### Films that contain arsenic: electron affinity, ionisation energy and band gap

Calculated data: electron affinity, ionisation energy and band gap of 10 films that contain arsenic. Method: PBE. Program: SIESTA. Structures were relaxed with PBEsol before these calculations.

```
crystal,crystal structure,film,electron affinity (eV),ionisation energy (eV),band gap (eV)
In3Sb2As(11-20),P3m1,9.0 Å,3.68,4.555,0.9
GaInSbAs(11-20),P3m1,8.6 Å,3.57,4.777,1.2
Ga3In2SbAs4(010),Cm,8.4 Å,3.73,4.798,1.1
GaAs(10-10),wurtzite,6.9 Å,3.69,4.915,1.2
Ga3As2P(11-20),P3m1,7.9 Å,3.87,4.965,1.1
ZnSiAs2(110),I-42d,7.9 Å,4.44,5.065,0.6
Al6SbAs5(10-10),P31m,6.1 Å,4.33,5.107,0.8
GaInAs2(11-20),R3m,4.2 Å,3.39,5.109,1.7
In2AsP(11-20),P3m1,6.3 Å,4.10,5.252,1.2
AlAs(11-20),wurtzite,6.0 Å,4.35,5.337,1.0
```

Band gap ranges from 0.6 eV for ZnSiAs2(110) to 1.7 eV for GaInAs2(11-20). There is a tendency here. Crystals with a larger electron affinity usually have a smaller band gap.

Compare In2AsP(11-20) with In3Sb2As(11-20). In2AsP(11-20) has the larger electron affinity (4.10 eV against 3.68 eV), but its band gap is larger (1.2 eV against 0.9 eV). The mean band gap is 1.3 eV over the 5 crystals that contain gallium. Over the others it is 0.9 eV.